# The volume per atom, elastic constant C13 and longitudinal speed of sound of crystals that contain aluminium

For 16 crystals that contain aluminium, the volume per atom, elastic constant C13 and longitudinal speed of sound come from calculations with SevenNet-0+D3(BJ) in SevenNet 0.13.0. The table collects them.

| crystal | structure | volume per atom (Å³) | C13 (GPa) | longitudinal speed of sound (km/s) |
|---|---|---|---|---|
| AlGaCu2O4 | P-3m1 | 10.528 | 108.8 | 6.6 |
| ScAlInN3 | P3m1 | 10.778 | 107.2 | 7.2 |
| AlIn3O6 | R3 | 11.786 | 109.0 | 6.2 |
| AlInCdO4 | R3m | 12.490 | 127.4 | 5.7 |
| AlGaIn2S6 | P-6m2 | 20.852 | 57.6 | 5.0 |
| Al2AsP | R3m | 21.479 | 59.1 | 6.5 |
| ZnAl2SiAs4 | I-42m | 22.250 | 57.5 | 5.0 |
| AlGa4As4P | R3m | 22.279 | 45.9 | 4.8 |
| Al4GaSb2P3 | R3m | 23.212 | 44.0 | 5.1 |
| Al2Ga2SbAs3 | R3m | 24.277 | 40.3 | 4.4 |
| Al2SbAs | P-4m2 | 25.605 | 52.8 | 4.8 |
| Al2BiAs | P-4m2 | 26.740 | 50.4 | 3.9 |
| Al4BiSb3 | P-4m2 | 29.899 | 44.5 | 4.0 |
| AlGa3In2Sb6 | P3m1 | 30.845 | 33.5 | 3.4 |
| AlGaIn2Sb4 | R3m | 31.952 | 35.4 | 3.4 |
| AlIn6Sb7 | R3 | 34.219 | 34.2 | 3.3 |

The longitudinal speed of sound and the volume per atom tend to move in opposite directions. A higher longitudinal speed of sound usually comes with a smaller volume per atom. An exception to the trend: Al2AsP has a higher longitudinal speed of sound than AlInCdO4 (6.5 km/s against 5.7 km/s), but a larger volume per atom (21.479 Å³ against 12.490 Å³). The mean longitudinal speed of sound is 4.1 km/s for the 7 crystals that contain antimony, and 5.7 km/s for the others. Of all crystals in the table, ScAlInN3 has the highest longitudinal speed of sound and AlIn6Sb7 the lowest.